Density of states near the Fermi level and work function, films with (110) faces that contain silicon

The table lists density of states near the Fermi level and work function for 10 films with (110) faces that contain silicon, calculated with PBE in Quantum ESPRESSO. Structures were relaxed beforehand with PBEsol.

| crystal | crystal structure | film | DOS within 0.2 eV of the Fermi level (states/eV per atom) | work function (eV) |
|---|---|---|---|---|
| TiSiGe(110) | C2/c | 7.6 Å | 0.6 | 3.39 |
| Ta2W3Si10(110) | – | 11 Å, Ta at the surface | 0.5 | 3.78 |
| TiSi2(110) | Fddd | 8.2 Å | 0.6 | 4.02 |
| WSiGe(110) | I4mm | 11.5 Å | 0.6 | 4.31 |
| Zr3Si2Ge(110) | – | 10 Å, Ge at the surface | 0.4 | 4.32 |
| WSi2(110) | I4/mmm | 9.1 Å | 0.5 | 4.32 |
| ZrSi(110) | – | 10 Å, Si at the surface | 0.4 | 4.34 |
| CoNiSi2(110) | Pmc2_1 | 8.2 Å | 0.4 | 4.46 |
| BeGaFe2Ni2Si2(110) | – | 8 Å, Ga at the surface | 0.5 | 4.63 |
| NiSi(110) | Pmmn | 11.0 Å | 0.2 | 4.74 |

A larger work function generally goes with a lower density of states near the Fermi level here, though not in every case. Compare BeGaFe2Ni2Si2(110) and Zr3Si2Ge(110). BeGaFe2Ni2Si2(110) has a larger work function (4.63 eV vs 4.32 eV), but its density of states near the Fermi level is higher: 0.5 states/eV per atom vs 0.4 states/eV per atom. WSiGe(110) is another exception: its work function is larger than that of Ta2W3Si10(110) (4.31 eV against 3.78 eV), yet its density of states near the Fermi level is higher (0.6 states/eV per atom against 0.5 states/eV per atom).